For 21 crystals that contain oxygen, the table gives the Poisson's ratio, mean nearest-neighbour distance and formation energy as we calculate them with MACE-MPA-0, using MACE. We add the mean atomic mass from the formula. It is not a result of the calculations.

| crystal | structure | Poisson's ratio | mean nearest-neighbour distance (Å) | formation energy (eV/atom) | mean atomic mass (u) |
|---|---|---|---|---|---|
| Zr2N2O | I4/mmm | 0.4293 | 2.0709 | −2.07 | 45.29 |
| LiTaO3 | Cmcm | 0.3941 | 1.9308 | −2.71 | 47.18 |
| CaTaO3 | cubic perovskite | 0.3665 | 2.1767 | −2.92 | 53.80 |
| MgCdSn2O4 | Pm | 0.3555 | 2.1066 | −1.58 | 54.77 |
| MgZn2CdO4 | R3m | 0.3532 | 2.0157 | −1.72 | 41.43 |
| SnSiO3 | cubic perovskite | 0.3470 | 2.0206 | −1.82 | 38.96 |
| Sc2TiSnO7 | Cm | 0.3378 | 1.9265 | −3.00 | 33.50 |
| TiZnO3 | C2/m | 0.3349 | 1.8730 | −2.47 | 32.25 |
| La2ZnSiO6 | R-3 | 0.3142 | 1.9692 | −3.00 | 46.73 |
| Si3Se2O4 | C2 | 0.3118 | 1.7774 | −1.90 | 34.02 |
| Al3InO6 | R-3 | 0.2881 | 1.9102 | −2.73 | 29.18 |
| Ba4PbO5 | I4/m | 0.2881 | 2.7307 | −2.30 | 83.65 |
| Ca2ZrHfO6 | P4/mmm | 0.2843 | 2.2285 | −3.31 | 44.59 |
| Li6PbO5 | I4mm | 0.2816 | 1.9874 | −1.75 | 27.40 |
| BaGeO3 | P6_3mc | 0.2727 | 2.1045 | −2.31 | 51.59 |
| Yb4S3O | Pm-3m | 0.2724 | 2.7322 | −2.26 | 100.55 |
| Mg2GeSnO6 | R3 | 0.2722 | 1.9745 | −2.21 | 33.59 |
| SrTiAl2O6 | P4/mmm | 0.2614 | 1.9784 | −2.75 | 28.54 |
| BaSrHfTiO6 | F-43m | 0.2541 | 2.1802 | −3.38 | 54.73 |
| Si2GeSnO8 | Immm | 0.2519 | 1.8427 | −2.20 | 31.29 |
| Ba2TiSnO6 | Fm-3m | 0.2346 | 2.1872 | −2.78 | 53.72 |

- Sorting the rows by mean nearest-neighbour distance shows that the mean atomic mass mostly grows along with it, so a larger mean nearest-neighbour distance tends to mean a higher mean atomic mass.
- The tendency does not hold for Li6PbO5 and Si3Se2O4. Although Li6PbO5 has the larger mean nearest-neighbour distance of the two, 1.9874 Å against 1.7774 Å, its mean atomic mass of 27.40 u is lower than the 34.02 u of Si3Se2O4.
- The tendency fails for SnSiO3 and LiTaO3 too. Here SnSiO3 reaches the larger mean nearest-neighbour distance (2.0206 Å against 1.9308 Å), and yet the mean atomic mass of SnSiO3 is lower than that of LiTaO3, at 38.96 u compared with 47.18 u.
- The mean nearest-neighbour distance is largest for Yb4S3O, at 2.7322 Å, and smallest for Si3Se2O4, at 1.7774 Å.

Calculations like these cannot tell whether every listed crystal can be made, and some exist only on paper.